## Computed work function, mean nearest-neighbour distance and density of states near the Fermi level for a set of films with (010) faces

The table below lists the work function, mean nearest-neighbour distance and density of states near the Fermi level of 9 films with (010) faces, as calculated with PBEsol in Quantum ESPRESSO.

| crystal | crystal structure | film | work function (eV) | mean nearest-neighbour distance (Å) | DOS within 0.2 eV of the Fermi level (states/eV per atom) |
|---|---|---|---|---|---|
| La2AuPt(010) | Amm2 | 3.9 Å | 2.6 | 2.85 | 1.0 |
| VPt2(010) | Immm | 5.7 Å | 4.8 | 2.64 | 1.4 |
| ZrP2(010) | Pnma | 7.0 Å | 4.5 | 2.43 | 0.3 |
| BaSr(010) | Cmmm | 6.7 Å | 2.5 | 4.00 | 1.4 |
| ScVSi2(010) | Pmc2_1 | 5.0 Å | 3.8 | 2.47 | 1.3 |
| TiCuMo2(010) | – | 9 Å, Cu at the surface | 4.3 | 2.54 | 1.1 |
| CoNiSiGe(010) | Pmc2_1 | 11.6 Å | 4.4 | 2.26 | 0.4 |
| CoNiRu(010) | Imm2 | 3.5 Å | 5.1 | 2.38 | 2.4 |
| FeCo(010) | Cmmm | 10.0 Å | 5.1 | 2.39 | 0.9 |

In general, a larger mean nearest-neighbour distance goes along with a smaller work function in these crystals, with some exceptions. The comparison between VPt2(010) and ScVSi2(010) departs from this pattern, since VPt2(010) has the larger mean nearest-neighbour distance, 2.64 Å against 2.47 Å, while its work function is larger, 4.8 eV against 3.8 eV. If the crystals that contain cobalt are taken separately, their 3 values of work function average 4.9 eV, whereas the others average 3.8 eV.